Calculated change in volume per atom, maximum gap near the Fermi level and distance to the site's neighbours of point defects in crystals that contain gallium

Calculations with PBE in Quantum ESPRESSO gave the change in volume per atom, maximum gap near the Fermi level and distance to the site's neighbours listed here for 9 point defects in crystals that contain gallium.

| crystal | crystal structure | defect | change in volume (%) | max. gap near the Fermi level (eV) | mean distance to neighbours (Å) |
|---|---|---|---|---|---|
| GaInP2 | P-4m2 | Sn-doped, cell of 32 atoms | 0.989 | 0.65 | 2.5650 |
| GaP | zinc blende | 12.5% Ge | 1.877 | 0.82 | 2.4303 |
| GaN | wurtzite | P-doped, cell of 36 atoms | 3.588 | 1.33 | 2.2317 |
| Al2GaN3 | P6_3mc | 16.7% O | 2.737 | 1.06 | 2.0471 |
| Ga3InP4 | P-43m | 6.25% Si | 0.468 | 0.87 | 2.4370 |
| Ga2AsP | P-4m2 | 25% Si, +1% biaxial strain in the (001) plane | 0.629 | 0.37 | 2.4088 |
| GaAlN2 | Pm | 12.5% C | 1.323 | 1.47 | 1.9990 |
| GaInO3 | R32 | 25% Ge | 1.799 | 1.00 | 2.0006 |
| ScAlGa2N4 | P3m1 | Sn-doped, cell of 32 atoms | 3.130 | 1.84 | 2.1215 |

- Across the table, the change in volume per atom tends to be larger in crystals whose maximum gap near the Fermi level is larger.
- The tendency does not hold for Ga3InP4 with 6.25% Si and Sn-doped GaInP2. Although the maximum gap near the Fermi level of Ga3InP4 with 6.25% Si, 0.87 eV, is larger than that of Sn-doped GaInP2, 0.65 eV, its change in volume per atom of 0.468 % is smaller than the 0.989 % of Sn-doped GaInP2.
- Splitting the table gives a mean change in volume per atom of 2.695 % for the 4 crystals that contain nitrogen and 1.152 % for all others.